Calculated density, density of states near the Fermi level and mean nearest-neighbour distance of crystals of two elements

This table contains density, density of states near the Fermi level and mean nearest-neighbour distance of 10 crystals of two elements. The values come from PBEsol calculations run in VASP. Mean atomic masses are derived from the formulas, not from the calculations.

```
crystal    structure  density (g/cm³)  mean atomic mass (u)  DOS within 0.2 eV of the Fermi level (states/eV per atom)  mean nearest-neighbour distance (Å)
Ge3C             R3m             5.50                  57.5                                                       0.16                                 2.13
FeO        rock salt             6.22                  35.9                                                       0.64                                 2.12
FeCo         WC type             9.71                  57.4                                                       1.74                                 2.39
GaRu            Pnma             9.80                  85.4                                                       1.08                                 2.50
CuBi            R-3m            10.75                 136.3                                                       0.45                                 2.76
CuRu            R-3m            10.86                  82.3                                                       1.11                                 2.61
AgPd         WC type            11.49                 107.1                                                       0.47                                 2.78
TiTa2    cubic Laves            12.29                 136.6                                                       2.00                                 2.85
Cr5W3           Cmm2            12.89                 101.4                                                       0.70                                 2.46
Cu3Au5        I4/mmm            16.22                 146.9                                                       0.29                                 2.75
```

Mean atomic mass and density tend to move together here. Crystals with a higher mean atomic mass mostly show a higher density. The tendency does not hold for CuBi compared with Cr5W3. With mean atomic mass values of 136.3 u and 101.4 u, their densities are 10.75 g/cm³ and 12.89 g/cm³, so the density of CuBi is lower. Comparing CuBi and Cr5W3: CuBi has the heavier atoms but also the larger volume per atom (21.05 Å³ against 13.07 Å³). Since density is mean atomic mass divided by volume per atom, the volume difference decides, and CuBi is less dense. The highest density in the table belongs to Cu3Au5 (16.22 g/cm³), the lowest to Ge3C (5.50 g/cm³).